**Crystals of space group Pm-3, calculated lattice parameter a and density of states near the Fermi level**

Below are calculated values of the lattice parameter a and density of states near the Fermi level for 11 crystals of space group Pm-3. The method throughout was PBE, run in VASP 6.6.1.

```
crystal  a (Å)  DOS within 0.2 eV of the Fermi level (states/eV per atom)
Lu6InAu   5.92                                                      1.121
GaMo6Bi   5.09                                                      0.540
AlInMo6   5.05                                                      0.505
GaMo6Sb   5.04                                                      0.517
InMo6As   5.04                                                      0.526
AlPtW6    5.02                                                      0.432
TiAlMo6   5.00                                                      0.718
GaMo6As   4.96                                                      0.469
GaMo6P    4.92                                                      0.443
V6PdSi    4.76                                                      1.714
V6SiGe    4.73                                                      1.419
```

Of the crystals listed, V6PdSi has the highest density of states near the Fermi level, at 1.714 states/eV per atom, whilst AlPtW6 has the lowest, at 0.432 states/eV per atom. Sorting by lattice parameter a does not bring the density of states near the Fermi level into any recognisable order here.